### Results for crystals of space group I4/mmm that contain nitrogen: mean nearest-neighbour distance and density of states near the Fermi level

The mean nearest-neighbour distance and density of states near the Fermi level of 9 crystals of space group I4/mmm that contain nitrogen were computed at the PBEsol level with Quantum ESPRESSO 7.5. The table below collects the results.

```
crystal     mean nearest-neighbour distance (Å)  DOS within 0.2 eV of the Fermi level (states/eV per atom)
Hf5C2N3                                  2.2604                                                      0.234
Hf3CN2                                   2.2535                                                      0.237
Zr3CN2                                   2.2832                                                      0.260
Hf2Nb2AlN5                               2.1246                                                      0.307
Hf2TiN3                                  2.1681                                                      0.334
Nb4N3                                    2.1554                                                      0.395
ZrNb2CN2                                 2.1979                                                      0.399
ZrNb2N3                                  2.1774                                                      0.406
Ti2MoN3                                  2.0988                                                      0.524
```

The largest mean nearest-neighbour distance was found for Zr3CN2, at 2.2832 Å. The smallest mean nearest-neighbour distance belonged to Ti2MoN3, at 2.0988 Å. As a tendency, the mean nearest-neighbour distance was smaller for crystals with a higher density of states near the Fermi level. ZrNb2CN2 and Hf2Nb2AlN5 did not follow this tendency. ZrNb2CN2 had the higher density of states near the Fermi level of the two (0.399 states/eV per atom against 0.307 states/eV per atom), but its mean nearest-neighbour distance of 2.1979 Å was larger than the 2.1246 Å of Hf2Nb2AlN5. ZrNb2N3 also departed from the tendency when compared with Nb4N3. Its density of states near the Fermi level was higher (0.406 states/eV per atom against 0.395 states/eV per atom), but its mean nearest-neighbour distance was larger (2.1774 Å against 2.1554 Å).